We report calculated minimum direct gap, ionisation energy and electron affinity for 12 films with (001) faces. Calculations used HSE06 in Quantum ESPRESSO 7.5. Input structures were relaxed with PBEsol in a separate step.

```
crystal	crystal structure	film	minimum direct gap (eV)	ionisation energy (eV)	electron affinity (eV)
NaSi2(001)	P4_132	6.4 Å	0.597	4.373	3.8
KH(001)	–	11 Å, K at the surface	4.440	4.506	0.7
KNaH2(001)	–	11 Å, Na at the surface	4.407	5.026	1.2
Hf2Ti3O10(001)	–	7 Å, Hf at the surface	3.721	5.496	1.8
CsBr(001)	rock salt	14.4 Å	5.318	6.400	1.1
CsI3(001)	Pnma	10.1 Å	2.740	6.479	3.8
Sr4H7Br(001)	–	14 Å, Br at the surface	4.510	6.602	2.3
RbBr(001)	rock salt	6.8 Å	5.341	6.603	1.3
RbCl(001)	rock salt	6.5 Å	5.925	6.918	1.0
Ba2Cl3F(001)	–	9 Å, F at the surface	5.996	6.988	1.0
Ba2ICl3(001)	–	9 Å, I at the surface	5.463	7.279	1.8
BaCl2(001)	–	9 Å, Cl at the surface	6.485	7.749	1.3
```

The highest ionisation energy is found for BaCl2(001), the lowest ionisation energy for NaSi2(001). The data show a general trend of ionisation energy rising with minimum direct gap. Compared with CsI3(001), KH(001) has a larger minimum direct gap (4.440 eV against 2.740 eV), while its ionisation energy is lower (4.506 eV against 6.479 eV). Averaged over the 4 crystals that contain chlorine, the ionisation energy is 7.234 eV. The other crystals average 5.686 eV. KH(001) and Sr4H7Br(001) have nearly equal minimum direct gap (4.440 eV and 4.510 eV) but clearly different ionisation energy (4.506 eV and 6.602 eV).